Here we have 14 cadmium-doped crystals that contain phosphorus. For each one the table gives the distance to the site's neighbours and change in volume per atom. These are calculated values, from PBE runs in the unnamed code.

| crystal | crystal structure | defect | mean distance to neighbours (Å) | change in volume (%) |
|---|---|---|---|---|
| Ga4In2Sb5P | Pm | Cd-doped, cell of 24 atoms | 2.772 | -0.67 |
| Ga6Sb2AsP3 | C2 | Cd-doped, cell of 36 atoms | 2.643 | 0.87 |
| Al4In4Sb3AsP4 | R3m | Cd-doped, cell of 32 atoms | 2.633 | -0.19 |
| Al2In2AsP3 | Pmm2 | Cd-doped, cell of 32 atoms | 2.578 | 1.39 |
| InP | wurtzite | Cd-doped, cell of 36 atoms | 2.575 | -0.17 |
| AuPS4 | I-4 | Cd-doped, cell of 24 atoms | 2.575 | 2.99 |
| AlTlAsP | R3m | Cd-doped, cell of 32 atoms | 2.565 | -1.14 |
| Al2GaInAsP3 | Cm | Cd-doped, cell of 48 atoms | 2.563 | 0.82 |
| NaSrIn3P4 | P-43m | Cd-doped, cell of 36 atoms | 2.563 | 1.25 |
| AlInP2 | R3m | Cd-doped, cell of 52 atoms | 2.538 | -0.18 |
| GaInP2 | R3m | Cd-doped, cell of 28 atoms | 2.531 | -0.38 |
| GaAlP2 | P-4m2 | Cd-doped, cell of 32 atoms | 2.525 | 1.27 |
| AlGa5P6 | P3m1 | Cd-doped, cell of 48 atoms | 2.518 | 0.81 |
| InB3Sb2P2 | R3m | Cd-doped, cell of 32 atoms | 2.479 | -0.87 |

Start with the extremes. Cd-doped AuPS4 has the largest change in volume per atom in the table, at 2.99 %. Cd-doped AlTlAsP has the smallest, at -1.14 %. Now compare change in volume per atom and distance to the site's neighbours. In this table there is no clear relation between them.